### Table of density and volume per atom for crystals that contain carbon

I ran SCAN calculations in VASP 6.6.1 for 10 crystals that contain carbon, and the table gives their density and volume per atom. The mean atomic mass is fixed by the formula of each crystal, so it is not an output of the calculations.

| crystal | density (g/cm³) | mean atomic mass (u) | volume per atom (Å³) |
|---|---|---|---|
| Si2GeC (P-4m2) | 3.898 | 35.2 | 15.00 |
| Si2Ge3C3 (R3m) | 4.659 | 38.8 | 13.81 |
| Ti4CS (I-4m2) | 4.287 | 39.3 | 15.21 |
| Ti3Nb2C2N3 (R3m) | 6.362 | 39.5 | 10.32 |
| Zr5Al2C3 (R-3m) | 5.498 | 54.6 | 16.49 |
| Mo3P2C (R32) | 7.707 | 60.3 | 12.99 |
| Ta4NbCr3C4 (Pm) | 11.575 | 85.1 | 12.20 |
| HfVWC2 (R3m) | 12.281 | 87.5 | 11.83 |
| ZrHf5C6 (C2/m) | 11.786 | 88.0 | 12.39 |
| Hf2CN (P4/mmm) | 13.473 | 95.7 | 11.80 |

The volume per atom and the density tend to move in opposite directions in this set. Against this trend, ZrHf5C6 has a density of 11.786 g/cm³, which is higher than the 6.362 g/cm³ of Ti3Nb2C2N3, although its volume per atom of 12.39 Å³ is larger than the 10.32 Å³ of Ti3Nb2C2N3.

The mean atomic mass of ZrHf5C6 is 88.0 u, while that of Ti3Nb2C2N3 is 39.5 u. This difference is why ZrHf5C6 is denser despite its larger volume per atom, because density is mean atomic mass divided by volume per atom. Comparing Zr5Al2C3 with Si2GeC gives another exception, since for Zr5Al2C3 a larger volume per atom (16.49 Å³ against 15.00 Å³) comes together with a density that is higher (5.498 g/cm³ against 3.898 g/cm³). Density is mean atomic mass over volume per atom, so Zr5Al2C3 can be denser than Si2GeC while taking more room per atom. Its atoms are heavier on average, 54.6 u against 35.2 u.